**Net spin moment per atom and formation energy across a set of crystals that contain arsenic**

The table below gives the net spin moment per atom and formation energy of 10 crystals that contain arsenic, calculated with PBE in VASP. One column is not a result of the calculations at all: the mean atomic mass is given by the formula.

```
crystal      structure  net moment per atom (μB)  formation energy (eV/atom)  mean atomic mass (u)
Li5Co9As7          P-6                      0.00                      -0.388                 51.88
VMn2BAs           Cmcm                      0.88                      -0.193                 49.31
NiAsP4          Pna2_1                      0.00                      -0.032                 42.92
ZrFe4As2      P4_2/mnm                      0.95                      -0.397                 66.35
Ce2AlCo2As        P4mm                      0.42                      -0.562                 83.33
Mn2NiRhAs2          Pm                      1.09                      -0.286                 70.22
Mn2Rh2SbAs3         Pm                      0.00                      -0.309                 82.78
Cs7CrAs4        Pmn2_1                      0.00                      -0.296                106.84
AlFeAs2O6          R3m                      0.50                      -1.573                 32.87
LiNd2AgAs4       P-4m2                      0.75                      -0.901                 87.87
```

Knowing the formation energy of a crystal here tells you little about its net spin moment per atom.